# Product of resistivity and mean free path and minimum optical phonon frequency for a set of crystals of space group I4/mmm

The product of resistivity and mean free path and minimum optical phonon frequency in the following table were computed in Quantum ESPRESSO 7.5 with PBEsol, for 19 crystals of space group I4/mmm.

```
crystal   resistivity × mean free path (×10⁻¹⁶ Ω m²)  min. optical phonon at Γ (cm⁻¹)
BaAl4                                         24.542                             77.5
Hf2Au                                         19.710                             84.5
LaNi2Si2                                      11.104                             92.5
LaAl4                                         12.646                            116.2
Hf2Pd                                         12.135                            116.9
Zr2Ag                                         14.188                            119.8
LaRu2Si2                                      15.307                            124.2
Hf2Cu                                         17.131                            125.8
TiTaAl2                                       10.383                            136.4
HfCo2Si2                                      12.175                            143.7
CoCu2                                          7.160                            155.9
ZrFe2Si2                                      11.206                            161.7
TiNbAl2                                       10.135                            162.7
TaW2                                           9.552                            163.4
TaAs2                                          7.531                            165.2
NbAl3                                         71.670                            173.3
AlTc2                                         10.545                            269.5
TaSi2                                         12.775                            270.0
MoSi2                                         51.785                            278.6
```

I don't see a clear connection between the product of resistivity and mean free path and the minimum optical phonon frequency in these results. MoSi2 has the highest minimum optical phonon frequency in the table, 278.6 cm⁻¹, and BaAl4 the lowest, 77.5 cm⁻¹. LaAl4 and TaSi2 are a useful pair here: almost the same product of resistivity and mean free path (12.646 ×10⁻¹⁶ Ω m² versus 12.775 ×10⁻¹⁶ Ω m²), but a clearly different minimum optical phonon frequency (116.2 cm⁻¹ versus 270.0 cm⁻¹).